### Formation energy, elastic constant C13, mean nearest-neighbour distance and Poisson's ratio of crystals of two elements

I calculated the formation energy, elastic constant C13, mean nearest-neighbour distance and Poisson's ratio of 15 crystals of two elements with PET-OMat-S+D3(BJ) in UPET 0.3.1, and the table below lists the results.

\begin{tabular}{lrrrr}
\hline
crystal & formation energy (eV/atom) & C13 (GPa) & mean nearest-neighbour distance (Å) & Poisson's ratio \\
\hline
La2Se3 (R-3m) & -1.89 & 21.71 & 2.94 & 0.3167 \\
ZrS2 (CdI2 type) & -1.67 & 11.42 & 2.56 & 0.2269 \\
ZrSe2 (CdI2 type) & -1.35 & 14.33 & 2.69 & 0.2140 \\
HfSe2 (CdI2 type) & -1.34 & 11.31 & 2.67 & 0.2084 \\
WS2 (P6\_3/mmc) & -0.95 & 12.88 & 2.41 & 0.2326 \\
MoSe2 (P6\_3/mmc) & -0.68 & 16.34 & 2.53 & 0.2442 \\
WSe2 (P6\_3/mmc) & -0.56 & 17.70 & 2.54 & 0.2325 \\
SnS2 (CdI2 type) & -0.55 & 14.89 & 2.58 & 0.2485 \\
InSe (R3m) & -0.49 & 13.81 & 2.66 & 0.2756 \\
ZnTe (wurtzite) & -0.39 & 26.39 & 2.64 & 0.3182 \\
Sc4C3 (R-3m) & -0.38 & 86.44 & 2.18 & 0.3554 \\
In2Te5 (I4/m) & -0.20 & 11.76 & 2.87 & 0.2303 \\
InP (R-3m) & -0.11 & 30.22 & 2.39 & 0.2838 \\
Bi3Sb5 (R3m) & 0.02 & 26.35 & 2.96 & 0.2836 \\
P2Se3 (R-3m) & 0.03 & 18.68 & 2.55 & 0.2618 \\
\hline
\end{tabular}

In this set the Poisson's ratio is lowest for HfSe2 (0.2084) and highest for Sc4C3 (0.3554). There is a tendency for the Poisson's ratio to be higher in crystals whose elastic constant C13 is higher, but it does not hold for every pair. Compare WSe2 with InSe: the first has the higher elastic constant C13 (17.70 GPa against 13.81 GPa) and still the lower Poisson's ratio (0.2325 against 0.2756).